Each row holds one of 6 crystals that contain germanium. The columns give the maximum zone-centre phonon frequency without LO shift, bulk modulus and density, calculated with PBEsol in VASP 6.6.1.

```
crystal           max. phonon at Γ, no LO shift (cm⁻¹)  bulk modulus (GPa)  density (g/cm³)
NiRuGe2 (Pmn2_1)                                   313               184.8             9.10
GeSn (P-3m1)                                       228                49.1             5.55
LiGeBS4 (I-4)                                      670                44.0             2.77
Ge2SiN4 (spinel)                                   856               260.8             5.79
Li2AuGe (F-43m)                                    384                72.0             8.11
Cu2Ge (P4/nmm)                                     226               126.2             8.26
```

The largest value of the density is 9.10 g/cm³, for NiRuGe2. The smallest is 2.77 g/cm³, for LiGeBS4. A higher bulk modulus tends to go with a higher density. The rule does not hold for every pair. Ge2SiN4 and Cu2Ge form an exception. The bulk modulus of Ge2SiN4 is 260.8 GPa, against 126.2 GPa for Cu2Ge. The density of Ge2SiN4 is 5.79 g/cm³, which is lower than the 8.26 g/cm³ of Cu2Ge.